Calculated layer spacing and ionisation energy of sheets that contain sulfur

For 9 sheets that contain sulfur, the layer spacing and ionisation energy were calculated with r2SCAN+rVV10 using the unnamed code. The results are given below.

```
crystal                     form  layer spacing (Å)  ionisation energy (eV)
WS2        turned 180°, S over W              6.266                    5.54
MnPS3                   2 layers              6.508                    5.70
AgBP2S6                 3 layers              6.398                    5.89
CrSBr                   2 layers              8.002                    6.41
Pt2Sn3S10               2 layers              5.826                    6.60
HfS2                    2 layers              5.900                    6.70
Nb2S5                   2 layers              5.947                    6.89
SnS2                    4 layers              5.976                    7.05
HgSO4                   2 layers              4.758                    7.35
```

Crystals with a larger layer spacing tend to have a lower ionisation energy. CrSBr and WS2 run against this tendency: CrSBr has the larger layer spacing (8.002 Å against 6.266 Å), yet its ionisation energy is higher (6.41 eV against 5.54 eV). At 7.35 eV, the ionisation energy of HgSO4 is the highest in the set. That of WS2, 5.54 eV, is the lowest.